The table below lists the surface energy and mean nearest-neighbour distance of 18 films that contain copper. All values were calculated with PET-OMat-S in UPET 0.3.1.

| crystal | crystal structure | film | surface energy (J/m²) | mean nearest-neighbour distance (Å) |
|---|---|---|---|---|
| CuAg2Sn(100) | Pmmn | 4.6 Å | 0.64 | 2.7911 |
| Sc3AlCu2(101) | P4/mmm | 9.2 Å | 1.44 | 2.7617 |
| ScInCu(11-20) | P6_3/mmc | 9.0 Å | 1.27 | 2.7254 |
| Al3Cu(111) | Cu3Au type | 9.1 Å | 0.74 | 2.6888 |
| Rb2CuBr2Cl2(001) | Cmce | 10.7 Å | 0.09 | 2.6414 |
| TiAl3CuPt(010) | Amm2 | 5.5 Å | 1.68 | 2.6094 |
| CuSn(10-10) | NiAs type | 7.3 Å | 0.69 | 2.5683 |
| Cu2Ag(10-10) | P-3m1 | 11.7 Å | 1.00 | 2.5429 |
| NiCu3Ag2(100) | C2/m | 4.0 Å | 1.24 | 2.5427 |
| ZnCu6(100) | C2/m | 15.4 Å | 1.64 | 2.5360 |
| Al2Cu(10-10) | P-3m1 | 7.4 Å | 1.00 | 2.4954 |
| AlNiCu(010) | Cm | 4.1 Å | 1.80 | 2.4475 |
| NiCu(10-10) | R-3m | 5.7 Å | 2.07 | 2.4424 |
| Co2Cu3(001) | Immm | 6.1 Å | 1.80 | 2.4385 |
| MgCuP(100) | Pnma | 6.5 Å | 0.80 | 2.4149 |
| Al2CoCu3(11-20) | R-3m | 5.8 Å | 1.13 | 2.3533 |
| Cu3Se2(100) | P-42_1m | 6.2 Å | 1.00 | 2.3366 |
| CsCuO(100) | Cmcm | 8.9 Å | 0.21 | 2.2460 |

A clear link between mean nearest-neighbour distance and surface energy is not apparent in this set of crystals. For CuAg2Sn(100), the mean nearest-neighbour distance is largest in the table, at 2.7911 Å. For CsCuO(100), it is smallest, at 2.2460 Å.